Computed mean nearest-neighbour distance and maximum zone-centre phonon frequency without LO shift across crystals of space group P3m1

For 8 crystals of space group P3m1, the mean nearest-neighbour distance and maximum zone-centre phonon frequency without LO shift were calculated with PBEsol using VASP, and the results are collected in the following table. Unlike the other columns, the mean atomic mass is not calculated but follows directly from the formula.

```
crystal,mean nearest-neighbour distance (Å),mean atomic mass (u),"max. phonon at Γ, no LO shift (cm⁻¹)"
Ba2SbI,3.4230,131,112.7
AlGa3In2Sb6,2.6868,100,314.7
Al2SbP3,2.4045,45,452.0
MgHg2O3,2.0789,79,575.9
LaAgSO,2.3919,74,277.7
TaVCN,2.1295,64,711.7
ScAl3N4,1.9160,23,795.3
LiCuBrCl,2.3593,46,373.5
```

On the whole, a larger mean nearest-neighbour distance goes with a lower maximum zone-centre phonon frequency without LO shift in this table. Against this trend, AlGa3In2Sb6 has a larger mean nearest-neighbour distance than LaAgSO (2.6868 Å and 2.3919 Å), but a maximum zone-centre phonon frequency without LO shift that is higher, 314.7 cm⁻¹ as opposed to 277.7 cm⁻¹. A mean maximum zone-centre phonon frequency without LO shift of 293.1 cm⁻¹ is found for the 3 crystals that contain antimony, compared with 546.8 cm⁻¹ for the others.

Calculations of this kind do not show whether all of these crystals can be made, and some of them exist only on paper.